**Results for the net spin moment per atom and density of states near the Fermi level of crystals that contain manganese**

Calculations with PBE in CP2K gave the net spin moment per atom and density of states near the Fermi level for 10 crystals that contain manganese, which are tabulated below. The calculations were carried out on structures relaxed with PBEsol.

| crystal | net moment per atom (μB) | DOS within 0.2 eV of the Fermi level (states/eV per atom) |
|---|---|---|
| MnNi6Pt (P4/mmm) | 0.92 | 1.40 |
| MnGaPt2 (Heusler) | 1.04 | 0.50 |
| MnAg3 (Pmm2) | 1.03 | 0.48 |
| MnFeGe4 (I422) | 0.45 | 0.51 |
| VMnCS (P3m1) | 0.52 | 0.64 |
| MnRu2Ge (Heusler) | 0.76 | 0.60 |
| Mn2Cd3Te5 (R-3m) | 0.93 | 0.35 |
| LuMn2 (cubic Laves) | 0.00 | 1.36 |
| MnCo2Ge (Heusler) | 1.25 | 0.31 |
| MnFeCoGe (F-43m) | 1.00 | 0.59 |

The largest net spin moment per atom in the table was found for MnCo2Ge, at 1.25 μB, and the smallest for LuMn2, at 0.00 μB. In general, a higher density of states near the Fermi level went together with a smaller net spin moment per atom, although not in every case. The tendency did not hold for MnNi6Pt compared with MnFeGe4: with a higher density of states near the Fermi level (1.40 states/eV per atom against 0.51 states/eV per atom), MnNi6Pt had a larger net spin moment per atom, 0.92 μB against 0.45 μB.